Films with (001) faces that contain oxygen: mean nearest-neighbour distance and surface energy

Here you find 20 films with (001) faces that contain oxygen with their mean nearest-neighbour distance and surface energy, all calculated with PET-MAD-S 1.6 using UPET.

```
crystal       crystal structure    film  mean nearest-neighbour distance (Å)  surface energy (J/m²)
SnSiO4(001)             P-42_1m  11.9 Å                                1.844                  2.661
HfWO4(001)                 P2_1  10.4 Å                                1.999                  2.312
Ti2GeO6(001)                 C2  17.8 Å                                1.744                  1.757
Al2O3(001)                 C2/m  21.9 Å                                1.772                  1.723
ScTaO4(001)                P2/c  10.2 Å                                1.926                  1.520
HfO2(001)                P2_1/c   5.3 Å                                1.986                  1.476
ZrTiO4(001)                C2/m  12.9 Å                                1.899                  1.327
MgGeO3(001)                C2/c  10.2 Å                                1.788                  1.258
HfGeO4(001)                P2/c   9.9 Å                                1.903                  1.250
ZnWO4(001)                 P2/c   9.9 Å                                1.824                  1.027
LuVO4(001)               I4_1/a  11.0 Å                                1.805                  0.815
Sr2CuO3(001)               Immm  18.8 Å                                2.134                  0.643
CaMoO4(001)              I4_1/a  11.3 Å                                1.875                  0.541
BiVO4(001)               I4_1/a   8.8 Å                                1.824                  0.481
GeO2(001)                  C2/m  12.8 Å                                1.795                  0.470
BaWO4(001)               I4_1/a  12.9 Å                                1.940                  0.463
BiPO4(001)                 Cmcm  10.8 Å                                1.667                  0.412
BaO2(001)                I4/mmm  13.8 Å                                1.874                  0.348
WPbO4(001)               I4_1/a  11.9 Å                                1.908                  0.348
CrPbO4(001)              P2_1/c   6.9 Å                                1.768                  0.271
```

Of all entries, SnSiO4(001) has the highest surface energy, at 2.661 J/m², and CrPbO4(001) the lowest, at 0.271 J/m². I find no clear connection between mean nearest-neighbour distance and surface energy among these crystals. A similar mean nearest-neighbour distance does not guarantee a similar surface energy. For ScTaO4(001) I get 1.926 Å and 1.520 J/m², for BaWO4(001) 1.940 Å and 0.463 J/m². Among the 3 crystals that contain hafnium, the surface energy averages 1.679 J/m². The remaining crystals average 0.945 J/m².